Calculated work function and density of states near the Fermi level of films that contain tantalum

I calculated the work function and density of states near the Fermi level of 14 films that contain tantalum with PBE, using VASP 6.6.1, and collected the results in the table below. Before these calculations, the crystal structures were relaxed with PBEsol.

```
crystal          crystal structure                     film  work function (eV)  DOS within 0.2 eV of the Fermi level (states/eV per atom)
TaGe2(0001)                      –   9 Å, Ge at the surface               4.313                                                      0.806
TaAlOs2(110)               Heusler                    6.5 Å               4.745                                                      0.819
Ta5Si4Ge6(0001)                  –  11 Å, Si at the surface               4.313                                                      0.669
Ta2Au(110)                       –  14 Å, Au at the surface               4.332                                                      1.021
TaC(11-20)                 WC type                    9.1 Å               4.109                                                      0.550
HfTa2Si6(001)                 C222                    6.6 Å               4.110                                                      0.935
TaWSi4(110)                      –   9 Å, Ta at the surface               3.838                                                      0.659
TaWMo(110)                    I4mm                   11.2 Å               4.602                                                      0.711
ZrTaCN(110)                 P4/mmm                    9.0 Å               2.832                                                      0.414
Ta2CS(11-20)                     –    8 Å, C at the surface               4.034                                                      0.481
TiTa2(0001)                  P-3m1                   14.1 Å               3.846                                                      1.667
TaW(010)                      Cmmm                   13.7 Å               4.777                                                      0.819
TaW3Si8(010)                  Cmmm                   11.8 Å               4.417                                                      0.427
TaNb(100)                     Cmmm                    6.5 Å               3.714                                                      1.434
```

The work function and the density of states near the Fermi level do not follow each other in any clear way here. Although TaWSi4(110) (3.838 eV) and TiTa2(0001) (3.846 eV) are close in work function, their density of states near the Fermi level differs clearly, with 0.659 states/eV per atom for TaWSi4(110) against 1.667 states/eV per atom for TiTa2(0001).